The following table gives the volume per atom and shear modulus of 6 crystals of space group P-4m2. The values are results of vdW-DF-C09 calculations carried out in SIESTA.

| crystal | volume per atom (Å³) | shear modulus (GPa) |
|---|---|---|
| InAlN2 | 12.990 | 69.6 |
| In2PN | 20.582 | 32.8 |
| Zn2SeS | 20.712 | 19.3 |
| Si2GeSn | 24.698 | 43.4 |
| CsKCdSe2 | 34.640 | 7.0 |
| In3AgSb2Te2 | 34.653 | 16.2 |

The shear modulus and the volume per atom broadly run against each other: crystals whose shear modulus is higher mostly have a smaller volume per atom. The tendency fails for Si2GeSn relative to In2PN: the shear modulus is higher for Si2GeSn (43.4 GPa, as against 32.8 GPa), whereas the volume per atom is larger (24.698 Å³, as against 20.582 Å³). The volume per atom ranges from 12.990 Å³ for InAlN2 to 34.653 Å³ for In3AgSb2Te2.